# Crystals of space group R3c: elastic constant C11 and elastic constant C13

Calculated with PBEsol in the unnamed code, the elastic constant C11 and elastic constant C13 of 9 crystals of space group R3c are listed here.

```json
[
  {"crystal": "AlGaO3", "C11 (GPa)": 425.9, "C13 (GPa)": 122.7},
  {"crystal": "ScInO3", "C11 (GPa)": 294.8, "C13 (GPa)": 118.7},
  {"crystal": "ScGaO3", "C11 (GPa)": 329.0, "C13 (GPa)": 116.2},
  {"crystal": "CdSnO3", "C11 (GPa)": 297.4, "C13 (GPa)": 109.6},
  {"crystal": "ScAlO3", "C11 (GPa)": 382.5, "C13 (GPa)": 99.3},
  {"crystal": "MnBiO3", "C11 (GPa)": 238.2, "C13 (GPa)": 78.0},
  {"crystal": "AlGaS3", "C11 (GPa)": 170.8, "C13 (GPa)": 56.5},
  {"crystal": "InBiS3", "C11 (GPa)": 91.5, "C13 (GPa)": 42.9},
  {"crystal": "Li3BiTe3", "C11 (GPa)": 35.7, "C13 (GPa)": 10.8}
]
```

The highest elastic constant C11 is that of AlGaO3, at 425.9 GPa, and the lowest is that of Li3BiTe3, at 35.7 GPa. As a rule, though not in every case, the crystals with a higher elastic constant C11 also have a higher elastic constant C13.

ScAlO3 and ScInO3 go against this tendency. The elastic constant C11 of ScAlO3 is 382.5 GPa and that of ScInO3 is 294.8 GPa, but the elastic constant C13 of ScAlO3, 99.3 GPa, is lower than that of ScInO3, 118.7 GPa. Averaged over the 6 crystals that contain oxygen, the elastic constant C11 is 328.0 GPa, against 99.3 GPa for the rest.